Maximum zone-centre phonon frequency without LO shift, minimum direct gap and density of crystals of space group Pmm2

What this table holds is the maximum zone-centre phonon frequency without LO shift, minimum direct gap and density of 9 crystals of space group Pmm2. None of it is measured: every value comes from PBEsol calculations run in GPAW.

| crystal | max. phonon at Γ, no LO shift (cm⁻¹) | minimum direct gap (eV) | density (g/cm³) |
|---|---|---|---|
| BaZr2SnO6 | 694.11 | 2.9 | 6.13 |
| Ba2TaBiO6 | 769.06 | 2.2 | 7.24 |
| Ba2ScTaO6 | 745.89 | 1.3 | 7.14 |
| YAgSO | 379.78 | 1.1 | 5.70 |
| ZrHfSeO3 | 602.29 | 1.0 | 7.08 |
| Al4SbAs3 | 370.67 | 0.8 | 3.87 |
| Ga3AlAs4 | 362.09 | 0.7 | 4.83 |
| CaGeCS | 667.09 | 0.7 | 3.34 |
| Al4BiSbP2 | 379.04 | 0.2 | 4.15 |

If you run down the column, Ba2TaBiO6 has the highest maximum zone-centre phonon frequency without LO shift at 769.06 cm⁻¹, and Ga3AlAs4 has the lowest at 362.09 cm⁻¹. Looking across the table, a larger minimum direct gap tends to come with a higher maximum zone-centre phonon frequency without LO shift. The tendency does not hold for every pair. YAgSO has the larger minimum direct gap (1.1 eV against 0.7 eV for CaGeCS), yet its maximum zone-centre phonon frequency without LO shift of 379.78 cm⁻¹ is lower than that of CaGeCS, at 667.09 cm⁻¹. If you split the table, the 3 crystals that contain barium come to a mean maximum zone-centre phonon frequency without LO shift of 736.35 cm⁻¹, and the rest to 460.16 cm⁻¹.